The table below lists the defect formation energy and maximum shift of a host atom of 14 point defects in crystals that contain selenium, all calculated with PET-OMat-S in UPET.

| crystal | crystal structure | defect | defect formation energy (eV) | max. shift of a host atom (Å) |
|---|---|---|---|---|
| MgCd5Se3S3 | Pm | S vacancy (site 3 of 3), cell of 23 atoms | 2.691 | 0.71 |
| Zn6SeS5 | P3m1 | S vacancy (site 4 of 5), cell of 35 atoms | 3.745 | 0.60 |
| Sn3Se5S | – | Se vacancy (site 2 of 5), sheet, cell of 26 atoms | 1.334 | 0.29 |
| Tl3AsSe2S | Cm | As vacancy, cell of 27 atoms | 1.373 | 1.80 |
| Sn4TeSe2S5 | Cm | S vacancy (site 3 of 4), cell of 23 atoms | 1.055 | 0.54 |
| Sn2SeS3 | – | S vacancy, sheet, cell of 35 atoms | 1.428 | 0.63 |
| Be3Cd3SeS5 | P3m1 | S vacancy (site 3 of 5), cell of 35 atoms | 4.088 | 1.80 |
| Sn2Pb5Se3S4 | Imm2 | S vacancy (site 4 of 4), cell of 27 atoms | 2.116 | 0.24 |
| Zn5CdSe2S4 | P3m1 | Se vacancy (next to 4 Zn), cell of 35 atoms | 3.409 | 0.67 |
| Zn2Cd2TeSe2S | P3m1 | Cd-on-Te antisite, cell of 32 atoms | 2.829 | 0.12 |
| Ga2Se3 | Cc | Ga vacancy (site 2 of 2), cell of 29 atoms | 1.256 | 1.02 |
| Zr2Sn2SeS7 | Cm | Sn-on-S antisite (site 2 of 5), cell of 24 atoms | 0.365 | 0.41 |
| Bi2SeO2 | I4/mmm | Bi vacancy, cell of 24 atoms | 3.889 | 0.17 |
| ZrTiSeC | R3m | Ti-on-Zr antisite, cell of 28 atoms | 0.395 | 0.07 |

The defect formation energy ranges from 0.365 eV for the Sn-on-S antisite in Zr2Sn2SeS7 up to 4.088 eV for the S vacancy in Be3Cd3SeS5. If you compare the maximum shift of a host atom column with the defect formation energy column, there is no clear pattern between them in this set. The mean defect formation energy is 3.254 eV for the 4 crystals that contain cadmium and 1.696 eV for all the others.